# Calculated minimum direct gap and ionisation energy for films that contain bismuth

This memo reports minimum direct gap and ionisation energy for 13 films that contain bismuth. All values come from r2SCAN calculations in GPAW 26.7.0.

| crystal | crystal structure | film | minimum direct gap (eV) | ionisation energy (eV) |
|---|---|---|---|---|
| TiCoBi(110) | half-Heusler | 6.3 Å | 0.17 | 4.24 |
| Al2GaBi3(010) | Imm2 | 13.5 Å | 0.45 | 4.40 |
| Na3Bi(0001) | P6_3/mmc | 14.4 Å | 0.47 | 2.85 |
| Al2InBi2As(010) | Cm | 6.7 Å | 0.70 | 4.73 |
| Ge2BiSbTe5(010) | Cm | 12.1 Å | 0.79 | 4.73 |
| KMgBi(100) | P4/nmm | 9.7 Å | 0.93 | 3.53 |
| BiS2(001) | C2/m | 13.2 Å | 1.74 | 5.21 |
| BiSI(010) | Pnma | 6.3 Å | 1.82 | 5.81 |
| Na3BiO4(100) | I-42m | 5.2 Å | 2.25 | 6.06 |
| BiSeI(010) | Pnma | 8.5 Å | 2.25 | 6.12 |
| KBiS2(11-20) | R-3m | 4.2 Å | 2.77 | 4.65 |
| Ba2TaBiO6(010) | C2/m | 12.2 Å | 2.90 | 5.26 |
| Bi2O3(010) | P2_1/c | 8.1 Å | 3.11 | 5.29 |

- A higher ionisation energy usually goes with a larger minimum direct gap in this set.
- One exception is BiS2(001) compared with KBiS2(11-20). Its ionisation energy is higher (5.21 eV against 4.65 eV), while its minimum direct gap is smaller (1.74 eV against 2.77 eV).
- Another exception involves BiSeI(010) and Bi2O3(010). BiSeI(010) shows the higher ionisation energy, 6.12 eV versus 5.29 eV, but its minimum direct gap of 2.25 eV is smaller than the 3.11 eV of Bi2O3(010).
- Bi2O3(010) has the largest minimum direct gap in the table, at 3.11 eV, and TiCoBi(110) the smallest, at 0.17 eV.